# Calculated values of formation energy, density and volume per atom for crystals of three elements

This brief records the formation energy, density and volume per atom calculated for 11 crystals of three elements. All values came from PBEsol calculations run in VASP.

| crystal | structure | formation energy (eV/atom) | density (g/cm³) | volume per atom (Å³) |
|---|---|---|---|---|
| K2BrCl | Cm | −1.913 | 2.45 | 32.781 |
| Sc3AlN4 | P4/mmm | −1.826 | 4.27 | 10.589 |
| CaSi6N8 | Imm2 | −1.230 | 3.02 | 11.752 |
| TiZnBr6 | R-3 | −1.117 | 4.86 | 25.298 |
| Al2CdS4 | I-4 | −0.971 | 3.16 | 22.099 |
| TlNO3 | R3m | −0.655 | 5.26 | 16.828 |
| Sc3BBi | Pm-3m | −0.605 | 5.93 | 19.861 |
| Cd2AsI | R-3m | −0.237 | 6.81 | 26.003 |
| Nb6InPt | Pm-3 | −0.217 | 10.31 | 17.456 |
| Co2CuRu | C2/m | 0.242 | 10.29 | 11.398 |
| CuAgN | P6_3/mmc | 0.732 | 8.23 | 12.474 |

K2BrCl had the largest volume per atom, at 32.781 Å³, and Sc3AlN4 the smallest, at 10.589 Å³. Sorting by the volume per atom did not bring the density into any clear order here.

Density was obtained as the mean atomic mass in u divided by the volume per atom in Å³, multiplied by 1.6605 to give g/cm³. Averaged over the 4 crystals that contain nitrogen, the volume per atom was 12.911 Å³, against 22.128 Å³ for the rest.